### Crystals of space group Amm2: transverse speed of sound, Young's modulus and volume per atom

We consider here 9 crystals of space group Amm2, whose transverse speed of sound, Young's modulus and volume per atom were computed with PET-OMat-S in UPET and are listed in the table that follows.

| crystal | transverse speed of sound (km/s) | Young's modulus (GPa) | volume per atom (Å³) |
|---|---|---|---|
| NbVTe5 | 1.61 | 37 | 35.00 |
| Cd3CoSe4 | 1.81 | 47 | 27.60 |
| NiCu5Sn2 | 2.16 | 112 | 14.13 |
| Hf3NbO8 | 2.63 | 172 | 11.15 |
| Sc2Zr4GaTe2 | 2.73 | 126 | 21.91 |
| Sc5ZrGaTe2 | 2.75 | 101 | 22.59 |
| Zr2TeSe | 2.80 | 143 | 22.12 |
| YIrC2 | 2.82 | 194 | 13.61 |
| Co5NiP3 | 3.10 | 198 | 10.74 |

At 3.10 km/s, the transverse speed of sound of Co5NiP3 is the highest in the table, whereas that of NbVTe5, at 1.61 km/s, is the lowest. In most cases, the crystal with the higher transverse speed of sound of a given pair is also the one with the higher Young's modulus. Compare Sc5ZrGaTe2 with Hf3NbO8. With 2.75 km/s against 2.63 km/s, Sc5ZrGaTe2 has a higher transverse speed of sound, yet its Young's modulus of 101 GPa is lower than the 172 GPa of Hf3NbO8.